Listed here are 11 films that contain aluminium and their minimum direct gap and ionisation energy, each value calculated by ABINIT 10.8.3 with PBE.

| crystal | crystal structure | film | minimum direct gap (eV) | ionisation energy (eV) |
|---|---|---|---|---|
| Al3InO6(100) | – | 12 Å, In at the surface | 3.037 | 6.535 |
| KAlF4(100) | – | 7 Å, F at the surface | 6.374 | 9.061 |
| AlAs(110) | zinc blende | 16.2 Å | 1.601 | 5.318 |
| Al5AsP4(11-20) | R3m | 3.9 Å | 2.266 | 5.955 |
| Al2O3(100) | – | 12 Å, Al at the surface | 4.386 | 6.905 |
| GaAlP2(11-20) | P3m1 | 5.8 Å | 1.444 | 5.727 |
| AlB2P3(110) | Cmc2_1 | 15.5 Å | 1.457 | 5.006 |
| Al5Sb2P3(11-20) | R3m | 4.1 Å | 1.912 | 5.593 |
| AlP(11-20) | wurtzite | 15.5 Å | 1.915 | 5.702 |
| KAlClF3(100) | – | 7 Å, Cl at the surface | 5.115 | 7.791 |
| Al5Sb2As3(110) | – | 10 Å, Sb at the surface | 1.063 | 4.734 |

On the whole, ionisation energy follows minimum direct gap: the larger the minimum direct gap, the higher the ionisation energy, with exceptions. One exception: the minimum direct gap of AlAs(110) is larger than that of GaAlP2(11-20), 1.601 eV against 1.444 eV, yet its ionisation energy, 5.318 eV, is lower than 5.727 eV.

Minimum direct gap is largest for KAlF4(100) (6.374 eV) and smallest for Al5Sb2As3(110) (1.063 eV). For the 5 crystals that contain phosphorus, mean minimum direct gap is 1.799 eV. For all others it is 3.596 eV.